Crystals of three elements: band gap, density and mean nearest-neighbour distance

We calculated the band gap, density and mean nearest-neighbour distance of 9 crystals of three elements with LDA, using CP2K 2026.2, and collect the values below. Unlike the other columns, the mean atomic mass comes from the formula and not from the calculations.

```
crystal   structure  band gap (eV)  density (g/cm³)  mean atomic mass (u)  mean nearest-neighbour distance (Å)
Hg2TeS       P4/mmm           0.00              9.9                140.21                               2.8548
Bi5SbS6        P3m1           0.00              7.4                113.25                               2.8005
Al2GaSb3      I-4m2           0.78              4.8                 81.49                               2.6341
MoSnSe4       P-6m2           0.00              6.8                 88.42                               2.6194
Mn2SbAs       P-6m2           0.00              7.6                 76.64                               2.5314
AlIn3As4      P-43m           0.21              5.3                 83.89                               2.5162
CdSnO2         I4mm           0.72              6.3                 65.78                               2.1458
CdPbO3         R-3c           0.00              8.8                 73.52                               2.0581
SnSiO4         Cmmm           2.41              6.1                 35.13                               1.8221
```

As the mean nearest-neighbour distance grows, the mean atomic mass tends to grow with it, though not in every case. An exception appears between Al2GaSb3 (mean nearest-neighbour distance 2.6341 Å, mean atomic mass 81.49 u) and MoSnSe4 (mean nearest-neighbour distance 2.6194 Å, mean atomic mass 88.42 u). The mean nearest-neighbour distance is larger for Al2GaSb3, but its mean atomic mass is lower. Of all entries, Hg2TeS has the largest mean nearest-neighbour distance, 2.8548 Å, and SnSiO4 the smallest, 1.8221 Å.